### Point defects in crystals that contain tin and their computed change in volume per atom, density of states near the Fermi level and distance to the site's neighbours

The change in volume per atom, density of states near the Fermi level and distance to the site's neighbours shown in the table for 9 point defects in crystals that contain tin are not measured but computed, using LDA as implemented in CP2K 2026.2.

```
crystal      crystal structure                      defect  change in volume (%)  DOS within 0.4 eV of the Fermi level (states/eV per atom)  mean distance to neighbours (Å)
Si4Ge3Sn                  P3m1                      25% Al                   3.4                                                       0.23                             2.45
Si3GeSnC3                 P3m1  Sb-doped, cell of 32 atoms                   0.8                                                       0.19                             2.66
Ge4Sn                      R3m  Sb-doped, cell of 30 atoms                   0.8                                                       0.14                             2.61
Si4Ge5Sn                   R3m  Al-doped, cell of 40 atoms                   0.4                                                       0.09                             2.41
Si3Ge3SnC                   Pm                    16.7% As                   0.4                                                       0.16                             2.47
CdSnSe2                 P4/mmm  Al-doped, cell of 32 atoms                  -0.3                                                       0.19                             2.67
SnTeS                     P3m1                      25% Ga                  -0.6                                                       0.39                             2.86
Ge3Sn                     P3m1                     16.7% P                  -2.0                                                       0.17                             2.48
Si3Ge3Sn2C2                R3m  Al-doped, cell of 30 atoms                  -2.2                                                       0.14                             1.94
```

Si4Ge3Sn with 25% Al stands out with a change in volume per atom of 3.4 %, the largest in the table, while the change in volume per atom of Al-doped Si3Ge3Sn2C2, at -2.2 %, is the smallest. The change in volume per atom does not appear to follow the density of states near the Fermi level in any clear way for these crystals.